Each row of the table is one of 10 films with (11-20) faces, and the columns give the mean nearest-neighbour distance, minimum direct gap, electron affinity and ionisation energy. All values come from calculations with r2SCAN, run in the unnamed plane-wave code.

| crystal | crystal structure | film | mean nearest-neighbour distance (Å) | minimum direct gap (eV) | electron affinity (eV) | ionisation energy (eV) |
|---|---|---|---|---|---|---|
| BaSr2MgO4(11-20) | – | 8 Å, Mg at the surface | 2.1864 | 2.178 | 1.8 | 3.9 |
| CdCN2(11-20) | R-3m | 8.8 Å | 1.4880 | 2.531 | 2.6 | 5.1 |
| BaNiF6(11-20) | – | 11 Å, F at the surface | 1.8979 | 1.933 | 7.1 | 9.0 |
| ZnAl4As4Se(11-20) | R3m | 6.0 Å | 2.4097 | 0.719 | 4.8 | 5.5 |
| InP(11-20) | wurtzite | 4.2 Å | 2.4853 | 2.309 | 3.5 | 5.8 |
| K4ZnP2(11-20) | R-3m | 11.2 Å | 2.7657 | 0.915 | 1.8 | 2.7 |
| LiNbO3(11-20) | R3c | 10.4 Å | 1.8740 | 3.617 | 3.6 | 7.3 |
| ScTlS2(11-20) | P6_3/mmc | 5.6 Å | 2.6038 | 1.634 | 3.1 | 4.7 |
| ScZnAlO4(11-20) | R3m | 6.4 Å | 1.8793 | 3.805 | 2.6 | 6.3 |
| CsCd4P3(11-20) | R-3m | 10.9 Å | 2.7059 | 0.502 | 3.6 | 4.1 |

In most cases, a crystal whose electron affinity is larger also has an ionisation energy that is higher, although there are exceptions. CsCd4P3(11-20) and ScZnAlO4(11-20) go against this tendency. The electron affinity of CsCd4P3(11-20) (3.6 eV) is larger than that of ScZnAlO4(11-20) (2.6 eV), yet its ionisation energy (4.1 eV) is lower than the ionisation energy of ScZnAlO4(11-20) (6.3 eV). Of all crystals in the table, BaNiF6(11-20) has the highest ionisation energy (9.0 eV) and K4ZnP2(11-20) the lowest (2.7 eV).